# Computed data for films that contain antimony: minimum direct gap, surface energy and ionisation energy

All values in the table were calculated with HSE06 in VASP 6.6.1 and give the minimum direct gap, surface energy and ionisation energy of 12 films that contain antimony.

| crystal | crystal structure | film | minimum direct gap (eV) | surface energy (J/m²) | ionisation energy (eV) |
|---|---|---|---|---|---|
| Mg2SbN3(100) | Cmc2_1 | 15.4 Å | 2.8 | 1.35 | 5.59 |
| RhSbS(001) | P2_13 | 6.0 Å | 0.9 | 1.00 | 5.23 |
| Sr2MgSb2(100) | Cmc2_1 | 9.5 Å | 1.1 | 0.76 | 3.93 |
| Al2Ga3SbP4(11-20) | R3m | 7.9 Å | 1.9 | 0.70 | 5.50 |
| Al4Sb2AsP(010) | Cm | 4.1 Å | 2.5 | 0.56 | 5.87 |
| Li9BiSb2(001) | Immm | 13.9 Å | 1.4 | 0.54 | 4.00 |
| Ga4CdSb4S(11-20) | R3m | 6.4 Å | 1.1 | 0.51 | 5.16 |
| GaAlSb2(110) | I-42d | 4.3 Å | 2.0 | 0.47 | 5.38 |
| ZnAlSbTe(11-20) | R3m | 8.7 Å | 2.4 | 0.44 | 5.48 |
| GaCdSbSe(11-20) | R3m | 19.4 Å | 1.4 | 0.39 | 5.26 |
| RbGaSbH(11-20) | P3m1 | 10.9 Å | 2.3 | 0.36 | 4.29 |
| AgSbS(100) | Pnma | 18.5 Å | 1.3 | 0.20 | 5.14 |

As a tendency, a higher ionisation energy is found together with a larger minimum direct gap. Li9BiSb2(001) runs against this tendency: its minimum direct gap is larger than that of RhSbS(001) (1.4 eV vs. 0.9 eV), but its ionisation energy is lower (4.00 eV vs. 5.23 eV).